**Calculated Young's modulus, maximum zone-centre phonon frequency without LO shift, minimum optical phonon frequency and mean nearest-neighbour distance of crystals that contain phosphorus**

I calculated Young's modulus, maximum zone-centre phonon frequency without LO shift, minimum optical phonon frequency and mean nearest-neighbour distance for 7 crystals that contain phosphorus with PET-MAD-S 1.6, using UPET. The results are collected in the table below.

```
crystal,Young's modulus (GPa),"max. phonon at Γ, no LO shift (cm⁻¹)",min. optical phonon at Γ (cm⁻¹),mean nearest-neighbour distance (Å)
CaPb2SbP (P3m1),25.4,240.5,35.6,2.915
AlGaSbP (Pmm2),89.9,392.5,80.1,2.471
WP (WC type),334.1,383.8,327.3,2.459
Al5SbAs3P (R3m),94.6,433.9,47.7,2.456
Ga7AsP6 (Cm),118.9,371.1,73.3,2.364
Al3Ga4P7 (R3m),120.2,473.0,46.0,2.362
InBP2 (P3m1),122.9,707.5,96.8,2.131
```

The largest value of maximum zone-centre phonon frequency without LO shift in this set, 707.5 cm⁻¹, is that of InBP2. The smallest, 240.5 cm⁻¹, is that of CaPb2SbP. On the whole, a larger mean nearest-neighbour distance goes with a lower maximum zone-centre phonon frequency without LO shift in this table. AlGaSbP and Ga7AsP6 are an exception. AlGaSbP has the larger mean nearest-neighbour distance (2.471 Å against 2.364 Å). Yet its maximum zone-centre phonon frequency without LO shift is higher, at 392.5 cm⁻¹ against 371.1 cm⁻¹.